Surface energy and work function of films that contain gallium

Calculated values of surface energy and work function are given for 14 films that contain gallium. The calculations used LDA in VASP.

```
crystal         crystal structure    film  surface energy (J/m²)  work function (eV)
Ga2InAs3(010)                Imm2   6.1 Å                  0.788                 5.2
GaBSbAs(11-20)                R3m   5.7 Å                  0.984                 5.2
Ga2CoRu(110)               P4/mmm   6.2 Å                  2.007                 5.1
MnCrGa2(110)              Heusler   6.2 Å                  1.860                 4.9
Ga3SbAsP(100)                Imm2   6.0 Å                  0.798                 4.9
GaSb(110)             zinc blende   6.5 Å                  0.676                 4.9
GaIn3Te4(100)               I-42m  12.3 Å                  0.280                 4.8
GaInTe2(11-20)               R-3m   8.3 Å                  0.388                 4.8
GaP(0001)                    R-3m  12.6 Å                  1.670                 4.7
Nb2GaC(10-10)            P6_3/mmc   5.4 Å                  2.865                 4.6
Ga3Ru(100)               P4_2/mnm   6.4 Å                  2.174                 4.5
LaGa3Pd(100)                I-4m2   8.5 Å                  1.304                 3.9
LiMg2Ga(110)              Heusler   4.6 Å                  0.729                 3.9
YMgGa(10-10)                P-62m  18.5 Å                  1.524                 3.4
```

The data show no evident relation between the surface energy and the work function. Crystals that contain arsenic (3 in the table) average 5.1 eV in work function, and the rest 4.5 eV.